### Table of computed formation energy, volume per atom and density for crystals that contain iron

This table gives calculated values of the formation energy, volume per atom and density for 11 crystals that contain iron. The calculations used WC and were carried out in Quantum ESPRESSO. The column for mean atomic mass is derived from the composition of each crystal rather than from the calculations.

| crystal | structure | formation energy (eV/atom) | volume per atom (Å³) | density (g/cm³) | mean atomic mass (u) |
|---|---|---|---|---|---|
| FeCoB2 | P2_1/m | −0.404 | 7.7 | 7.40 | 34.10 |
| FeNi2 | CdI2 type | −0.019 | 10.7 | 8.97 | 57.74 |
| CrAlFe2 | Heusler | −0.178 | 11.0 | 7.20 | 47.67 |
| VAlFe2 | Heusler | −0.456 | 11.2 | 7.01 | 47.40 |
| AlFe2Mo | Heusler | −0.194 | 12.1 | 8.04 | 58.66 |
| AlFe2W | Heusler | −0.224 | 12.2 | 10.97 | 80.63 |
| TaFePb2O6 | P4/mmm | −1.801 | 12.6 | 9.88 | 74.72 |
| ZrFe2Sn | Heusler | −0.275 | 14.6 | 9.12 | 80.41 |
| VFeSb | half-Heusler | −0.238 | 15.7 | 8.06 | 76.18 |
| TaFeSb | half-Heusler | −0.329 | 17.1 | 11.62 | 119.52 |
| NbFeSb | half-Heusler | −0.386 | 17.1 | 8.75 | 90.17 |

In general, the volume per atom tends to be larger where the mean atomic mass is higher. A counterexample is provided by FeNi2 and VAlFe2. With a mean atomic mass of 57.74 u, FeNi2 exceeds the 47.40 u of VAlFe2 in this respect, yet its volume per atom is smaller: 10.7 Å³, as opposed to 11.2 Å³ for VAlFe2.